We calculated the Young's modulus and transverse speed of sound of 9 crystals of space group R-3m with MACE-MPA-0, using MACE, and collected the results in this table.

```
crystal     Young's modulus (GPa)  transverse speed of sound (km/s)
Sn5Te2Se3                   52.86                              1.83
CdSnAs2                     64.29                              1.89
ScIn3Fe2S8                  74.29                              2.58
Mn2GaTlNi4                 104.44                              2.01
RbLi6BiO6                  132.17                              3.44
TaNb                       166.97                              2.24
ScNbO2                     257.04                              3.92
Hf4MoN5                    294.27                              2.96
Sc5Ga2N7                   303.34                              4.92
```

On the whole, a higher transverse speed of sound goes along with a higher Young's modulus in this table. Compare ScIn3Fe2S8 with Mn2GaTlNi4. Although the transverse speed of sound of ScIn3Fe2S8 is higher (2.58 km/s against 2.01 km/s), its Young's modulus is lower, at 74.29 GPa against 104.44 GPa. The highest Young's modulus in the table belongs to Sc5Ga2N7, at 303.34 GPa, and the lowest Young's modulus belongs to Sn5Te2Se3, at 52.86 GPa.